### Band gap and density of crystals of space group P2_1/m

Listed here are 9 crystals of space group P2_1/m with their band gap and density, as calculated with rev-vdW-DF2 in Quantum ESPRESSO.

```
crystal,band gap (eV),density (g/cm³)
MoTe2,0.000,7.558
TiMoTeSe3,0.000,6.323
BiSbTe3,0.158,6.994
PbSnS2,0.887,6.383
Pb3TeO6,1.114,7.630
SrSnO2,1.717,4.892
Pb3SeO6,2.136,7.583
Pb3SO6,2.815,7.470
TlGeF3,3.331,5.623
```

In the series Pb3SO6 2.815 eV, Pb3SeO6 2.136 eV, Pb3TeO6 1.114 eV a single element is replaced by the next one down its group each time, and each replacement lowers the band gap. Sorting the crystals by band gap brings no clear order into their density. A mean band gap of 0.318 eV for the 4 crystals that contain tellurium stands against a mean of 2.177 eV for all others.